# Crystals of space group R3m: density, elastic constant C33 and shear modulus

For 9 crystals of space group R3m, we calculated the density, elastic constant C33 and shear modulus with PET-MAD-S 1.6+D3(BJ), using UPET. The results are collected in the table below.

| crystal | density (g/cm³) | C33 (GPa) | shear modulus (GPa) |
|---|---|---|---|
| BiSbTe3 | 6.99 | 36.6 | 16 |
| ScBiTeSe2 | 6.42 | 59.0 | 26 |
| GaInTe2 | 5.58 | 29.4 | 15 |
| GaCuTeS | 5.42 | 108.3 | 28 |
| GaAgTeS | 5.40 | 75.6 | 13 |
| In8As5P3 | 5.33 | 111.1 | 26 |
| AlIn4Sb2P3 | 4.93 | 109.7 | 26 |
| Al2PN | 2.79 | 298.7 | 68 |
| Mg5Se2S3 | 2.63 | 88.7 | 18 |

Of all entries, BiSbTe3 has the highest density (6.99 g/cm³), while Mg5Se2S3 has the lowest (2.63 g/cm³). In most cases, the crystal with the higher density has the lower elastic constant C33. An example that does not fit is In8As5P3, whose density (5.33 g/cm³) is higher than that of Mg5Se2S3 (2.63 g/cm³), although its elastic constant C33 (111.1 GPa) is higher than that of Mg5Se2S3 (88.7 GPa). For the 5 entries that contain tellurium, the density averages 5.96 g/cm³. The remaining entries average 3.92 g/cm³. Not every crystal here is known to be makeable. Calculations of this kind cannot show that, and some of these crystals exist only on paper.